Change in volume per atom, distance to the site's neighbours and substitution energy for point defects in crystals that contain scandium, as calculated

The table below lists the change in volume per atom, distance to the site's neighbours and substitution energy of 8 point defects in crystals that contain scandium, all calculated with PET-OMat-S in UPET.

<table>
<tr><th>crystal</th><th>crystal structure</th><th>defect</th><th>change in volume (%)</th><th>mean distance to neighbours (Å)</th><th>substitution energy (eV)</th></tr>
<tr><td>Y3Sc4N7</td><td>R3m</td><td>Zr-doped, cell of 42 atoms</td><td>−1.05</td><td>2.28</td><td>−0.875</td></tr>
<tr><td>Y2ScInN4</td><td>I-4m2</td><td>Ge-doped, cell of 32 atoms</td><td>0.01</td><td>2.35</td><td>0.835</td></tr>
<tr><td>ScB2</td><td>P6/mmm</td><td>Ga-doped, cell of 24 atoms</td><td>5.21</td><td>2.02</td><td>2.372</td></tr>
<tr><td>Sc3Te3N</td><td>P-62m</td><td>C-doped, cell of 28 atoms</td><td>0.16</td><td>2.01</td><td>3.652</td></tr>
<tr><td>YSc4InN6</td><td>C2/m</td><td>Hf-doped, cell of 36 atoms</td><td>0.12</td><td>2.24</td><td>−0.325</td></tr>
<tr><td>Sc3ZrN4</td><td>Pm-3m</td><td>C-doped, cell of 32 atoms</td><td>0.65</td><td>2.27</td><td>2.857</td></tr>
<tr><td>ScAl3C3</td><td>P6_3/mmc</td><td>Si-doped, cell of 42 atoms</td><td>−0.63</td><td>1.94</td><td>0.410</td></tr>
<tr><td>ScAlN2</td><td>P-3m1</td><td>Sn-doped, cell of 48 atoms</td><td>0.29</td><td>2.21</td><td>5.310</td></tr>
</table>

Crystals with a higher substitution energy mostly have a larger change in volume per atom as well. C-doped Sc3Te3N and Ga-doped ScB2 go against this. Although C-doped Sc3Te3N has the higher substitution energy of the two (3.652 eV and 2.372 eV), its change in volume per atom of 0.16 % is smaller than the 5.21 % of Ga-doped ScB2. Averaged over the 3 crystals that contain yttrium, the substitution energy is −0.122 eV, compared with 2.920 eV for the remaining crystals.